## Calculated ionisation energy, electron affinity, band gap and mean nearest-neighbour distance of films that contain zinc

The table lists the ionisation energy, electron affinity, band gap and mean nearest-neighbour distance of 8 films that contain zinc. All values were calculated with LDA in CP2K.

| crystal | crystal structure | film | ionisation energy (eV) | electron affinity (eV) | band gap (eV) | mean nearest-neighbour distance (Å) |
|---|---|---|---|---|---|---|
| ZnBi(010) | Pbca | 7.9 Å | 4.573 | 4.4 | 0.2 | 2.65 |
| HgZnTe2(11-20) | R3m | 8.9 Å | 5.182 | 3.9 | 1.2 | 2.63 |
| ZnCdSe2(010) | Pmc2_1 | 14.4 Å | 5.613 | 4.4 | 1.2 | 2.47 |
| Zn2TeSe(11-20) | P3m1 | 8.3 Å | 5.566 | 3.6 | 2.0 | 2.43 |
| ZnSe(10-10) | wurtzite | 10.3 Å | 5.648 | 4.0 | 1.7 | 2.37 |
| CdZnS2(11-20) | P3m1 | 7.9 Å | 6.194 | 4.1 | 2.1 | 2.31 |
| ZnS(10-10) | P6_3mc | 10.9 Å | 5.069 | 4.1 | 0.9 | 2.22 |
| Mg3Zn2O5(010) | Immm | 6.4 Å | 5.299 | 3.0 | 2.3 | 2.09 |

As a rule, a larger electron affinity goes with a smaller band gap in this table. An exception is CdZnS2(11-20). Its electron affinity of 4.1 eV is larger than the 3.9 eV of HgZnTe2(11-20). Its band gap of 2.1 eV is larger than the 1.2 eV of HgZnTe2(11-20).